I calculated the longitudinal speed of sound and density of 8 crystals of space group R3m with LDA, using CP2K, and collected the results in the following table.

\begin{tabular}{lrr}
\hline
crystal & longitudinal speed of sound (km/s) & density (g/cm³) \\
\hline
AsPTe2Se & 3.70 & 6.0 \\
GeTe & 3.77 & 6.4 \\
Hg2TeSe & 2.92 & 8.1 \\
SnPbSeS & 3.89 & 7.2 \\
GaInAsN & 4.96 & 6.2 \\
Al7AsP6 & 7.59 & 2.6 \\
AlBP2 & 8.91 & 2.7 \\
Al3GaSbAs3 & 5.27 & 4.3 \\
\hline
\end{tabular}

When the crystals were compared, those with a higher density mostly had a lower longitudinal speed of sound. SnPbSeS and AsPTe2Se went against this. With 7.2 g/cm³, SnPbSeS had a higher density than AsPTe2Se, which had 6.0 g/cm³. Even so, the longitudinal speed of sound of SnPbSeS, 3.89 km/s, was higher than that of AsPTe2Se, 3.70 km/s.

The highest density in the table was found for Hg2TeSe, at 8.1 g/cm³, while the lowest density was that of Al7AsP6, at 2.6 g/cm³. The 3 crystals that contain aluminium had a mean density of 3.2 g/cm³, while the mean for the remaining crystals was 6.8 g/cm³.

As a rule, LDA underestimates volumes a little, so the densities it gives come out slightly high. Calculations like these said nothing about whether the crystals can all be made. Some of them have never been more than paper structures.